**Calculated change in volume per atom, density of states near the Fermi level and distance to the site's neighbours for point defects in crystals that contain zirconium**

The table below gives the change in volume per atom, density of states near the Fermi level and distance to the site's neighbours of 11 point defects in crystals that contain zirconium, calculated with r2SCAN in VASP 6.6.1.

```
crystal     crystal structure                      defect  change in volume (%)  DOS within 0.4 eV of the Fermi level (states/eV per atom)  mean distance to neighbours (Å)
Zr6In2Co                P-62m                      25% Mg                -0.189                                                      1.075                             3.13
Zr2TiPtSi4                 Pm                      25% Nb                -0.986                                                      0.481                             3.02
Zr5Pb3               P6_3/mcm                       5% Hf                -0.198                                                      0.642                             3.01
ZrTi2                   P-6m2  Ta-doped, cell of 36 atoms                -0.675                                                      1.078                             2.93
ZrGaCo2               Heusler  Pb-doped, cell of 32 atoms                 2.241                                                      0.471                             2.70
ZrMo2             cubic Laves                     6.25% W                -0.061                                                      0.565                             2.69
ZrTiSi2                Pmn2_1                      25% Ta                 0.056                                                      0.362                             2.66
Zr2CN                      Pm                    12.5% Cl                 2.432                                                      0.321                             2.53
ZrHf2N2                   R3m   C-doped, cell of 35 atoms                 0.392                                                      0.361                             2.28
Zr4HfTi2N7                 Cm                     14.3% C                 1.164                                                      0.338                             2.24
ZrHfNbN3                 Imm2                      20% Ta                -0.051                                                      0.315                             2.23
```

The density of states near the Fermi level runs from 0.315 states/eV per atom for ZrHfNbN3 with 20% Ta up to 1.078 states/eV per atom for Ta-doped ZrTi2. You will see that density of states near the Fermi level and distance to the site's neighbours tend to rise together: where the density of states near the Fermi level is higher, the distance to the site's neighbours is mostly larger as well. Ta-doped ZrTi2 and Zr2TiPtSi4 with 25% Nb run against this: Ta-doped ZrTi2 has the higher density of states near the Fermi level (1.078 states/eV per atom against 0.481 states/eV per atom), yet its distance to the site's neighbours is smaller (2.93 Å against 3.02 Å).